# Crystals of space group I-42d: band gaps

This brief covers 13 crystals of space group I-42d. The band gaps in the table come from my PBE calculations in GPAW. The geometries come from an earlier relaxation with r2SCAN. I took the mean atomic mass from the formula, not from the calculations.

| crystal | mean atomic mass (u) | band gap (eV) |
|---|---|---|
| AlCuSe2 | 62 | 1.03 |
| GaCuSe2 | 73 | 0.20 |
| CuBSe2 | 58 | 1.46 |
| SiO2 | 20 | 5.94 |
| ZnCdTe2 | 108 | 0.93 |
| ZnSiP2 | 39 | 1.31 |
| AgGaS2 | 60 | 1.09 |
| CdSiBi2 | 140 | 0.00 |
| SiGe2Pb | 95 | 0.00 |
| InCuSe2 | 84 | 0.00 |
| TlCuSe2 | 106 | 0.00 |
| InAgS2 | 72 | 0.40 |
| SiGe2Sn | 73 | 0.43 |

Where the mean atomic mass is higher, the band gap is usually smaller. I note an exception in ZnCdTe2 and GaCuSe2. The mean atomic mass is 108 u for ZnCdTe2 and 73 u for GaCuSe2, and the band gap is 0.93 eV and 0.20 eV, so the band gap of ZnCdTe2 is larger.